Calculated mean nearest-neighbour distance, maximum zone-centre phonon frequency without LO shift and minimum optical phonon frequency for crystals of space group Pm

Below you will find mean nearest-neighbour distance, maximum zone-centre phonon frequency without LO shift and minimum optical phonon frequency of 7 crystals of space group Pm. The numbers come from PET-MAD-S 1.6 calculations run in UPET 0.3.1. Mean atomic mass is listed for reference only. It comes from the formula, not from the calculations.

<table>
<tr><th>crystal</th><th>mean nearest-neighbour distance (Å)</th><th>mean atomic mass (u)</th><th>max. phonon at Γ, no LO shift (cm⁻¹)</th><th>min. optical phonon at Γ (cm⁻¹)</th></tr>
<tr><td>Ti3NbSi2Ge2</td><td>2.569</td><td>55</td><td>421</td><td>104</td></tr>
<tr><td>Zr3Nb5Si8</td><td>2.522</td><td>60</td><td>458</td><td>118</td></tr>
<tr><td>Ti3VSi4</td><td>2.450</td><td>38</td><td>465</td><td>170</td></tr>
<tr><td>ZrSi3Ge4</td><td>2.445</td><td>58</td><td>517</td><td>43</td></tr>
<tr><td>Ta3VS10</td><td>2.284</td><td>65</td><td>462</td><td>-119</td></tr>
<tr><td>Si2Sn3C3</td><td>1.919</td><td>56</td><td>845</td><td>101</td></tr>
<tr><td>HfSi2Ge3N8</td><td>1.787</td><td>40</td><td>1005</td><td>62</td></tr>
</table>

The mean nearest-neighbour distance is largest for Ti3NbSi2Ge2, at 2.569 Å, and smallest for HfSi2Ge3N8, at 1.787 Å. In most cases a higher maximum zone-centre phonon frequency without LO shift goes along with a smaller mean nearest-neighbour distance. Ti3VSi4 and Ta3VS10 are a case where it does not hold. Ti3VSi4 has 465 cm⁻¹ for maximum zone-centre phonon frequency without LO shift and Ta3VS10 has 462 cm⁻¹, yet the mean nearest-neighbour distance of Ti3VSi4 is larger, at 2.450 Å against 2.284 Å.

A quick note on the table: negative frequencies stand for imaginary ones. An imaginary frequency means the structure is not stable in this form.